## Calculated minimum optical phonon frequency and minimum direct gap for crystals that contain sodium

The table below lists the minimum optical phonon frequency and minimum direct gap of 18 crystals that contain sodium, calculated with PBEsol in GPAW.

```
crystal                    min. optical phonon at Γ (cm⁻¹)  minimum direct gap (eV)
NaCdF3 (cubic perovskite)                          -134.44                      4.5
Na2ScInF6 (Fm-3m)                                  -128.91                      2.4
Na2CaSe2 (Ibam)                                     -70.49                      2.1
Na3CaLuSe4 (P-43m)                                   31.28                      2.5
Na2CdSnTe4 (I-42m)                                   37.21                      0.4
NaCdCuTe2 (P-4m2)                                    38.65                      0.3
Na2AgI3 (P-3m1)                                      40.17                      2.4
KNa2PS4 (I-42m)                                      63.55                      2.4
Na3ClO (Pm-3m)                                       72.62                      2.1
NaAsSe2 (R3m)                                        90.78                      1.2
NaYSO (Pmm2)                                        102.37                      2.0
Na3P (Fm-3m)                                        112.13                      0.6
NaLi5P2 (P3m1)                                      112.71                      1.6
NaLaS2 (R-3m)                                       112.92                      2.9
NaIrS2 (P-3m1)                                      117.20                      1.2
NaLi2As (Heusler)                                   152.95                      1.6
Na2Se (antifluorite)                                158.95                      2.0
Na2S (antifluorite)                                 189.68                      2.4
```

The minimum direct gap ranges from 0.3 eV for NaCdCuTe2 to 4.5 eV for NaCdF3. Plotted against each other, the minimum optical phonon frequency and the minimum direct gap of these crystals scatter without a clear trend. Although Na3P and NaLaS2 are almost equal in minimum optical phonon frequency (112.13 cm⁻¹ and 112.92 cm⁻¹), they differ markedly in minimum direct gap (0.6 eV and 2.9 eV). The phonon frequencies below include negative entries, which by convention mark imaginary modes and indicate that this form of the structure is not stable.